## Calculated maximum gap near the Fermi level and maximum atomic spin moment for point defects in crystals that contain nitrogen

Below you find the maximum gap near the Fermi level and maximum atomic spin moment for 17 point defects in crystals that contain nitrogen. The numbers are calculated values. We used PBE in GPAW 26.7.0.

| crystal | crystal structure | defect | max. gap near the Fermi level (eV) | max. spin moment of an atom (μB) |
|---|---|---|---|---|
| BN | – | 25% C, sheet | 3.1 | 0.2 |
| Si5GeN8 | Cc | C-doped, cell of 28 atoms | 2.9 | 0.2 |
| AlN | – | N vacancy, sheet, cell of 31 atoms | 2.8 | 0.1 |
| Si2N2O | Cmc2_1 | S-doped, cell of 30 atoms | 2.7 | 0.3 |
| Si3N4 | P6_3/m | N vacancy (site 1 of 2), cell of 41 atoms | 2.4 | 0.1 |
| SiGeN2O | Cm | 16.7% Bi | 2.2 | 0.2 |
| AlBN2 | – | C-doped, sheet, cell of 32 atoms | 2.2 | 0.2 |
| Si3Ge3N8 | Pm | 6.25% C | 1.9 | 0.2 |
| ScAl2InN4 | Pm | C-doped, cell of 32 atoms | 1.7 | 0.2 |
| Al2InN3 | Cmc2_1 | Hg-doped, cell of 36 atoms | 1.7 | 0.2 |
| Hf3Si3N8 | R3 | C-doped, cell of 28 atoms | 1.5 | 0.2 |
| Ge3N4 | I-43d | Ga-doped, cell of 28 atoms | 1.4 | 0.0 |
| Si2GeN4 | I-42d | O-doped, cell of 28 atoms | 1.3 | 0.2 |
| YAlInN3 | P3m1 | C-doped, cell of 24 atoms | 0.9 | 0.2 |
| SiGeSnN4 | Cm | Ge vacancy (6-fold site), cell of 27 atoms | 0.7 | 0.2 |
| TiHgN2 | P3m1 | Si-doped, cell of 36 atoms | 0.6 | 0.1 |
| V3Sb3N8 | R3 | C-doped, cell of 28 atoms | 0.4 | 0.2 |

The largest maximum gap near the Fermi level belongs to BN with 25% C (3.1 eV). The smallest maximum gap near the Fermi level belongs to C-doped V3Sb3N8 (0.4 eV). The maximum atomic spin moment and the maximum gap near the Fermi level do not follow each other in any clear way in this set.